Calculated density and volume per atom of crystals of space group P6_3/mmc

Listed here are density and volume per atom for 8 crystals of space group P6_3/mmc. The values were obtained from calculations with RPBE+D4 in VASP. The mean atomic mass is derived from the chemical formula rather than from the calculations.

```
crystal,mean atomic mass (u),density (g/cm³),volume per atom (Å³)
Re,186.21,21.2,14.6
MoTe2,117.05,8.3,23.5
WS2,82.65,8.2,16.7
MoSe2,84.63,7.3,19.2
MoS2,53.36,5.3,16.7
C,12.01,3.6,5.6
BN,12.41,2.5,8.3
Mg,24.30,1.7,23.3
```

Where the density is higher, the mean atomic mass is usually higher too. One exception is given by C and Mg, with values of density of 3.6 g/cm³ and 1.7 g/cm³ and values of mean atomic mass of 12.01 u and 24.30 u. Here the crystal with the higher density, C, has the lower mean atomic mass. Mg is less dense than C although its atoms are heavier. This is explained by the room they take up: the volume per atom is 23.3 Å³ for Mg against 5.6 Å³ for C. Since density is mean atomic mass divided by volume per atom, the larger volume outweighs the heavier atoms. The density increases steadily down the group in the series MoS2 5.3 g/cm³, MoSe2 7.3 g/cm³, MoTe2 8.3 g/cm³, in which only one element is varied. At the top of the range in density stands Re with 21.2 g/cm³. At the bottom stands Mg with 1.7 g/cm³.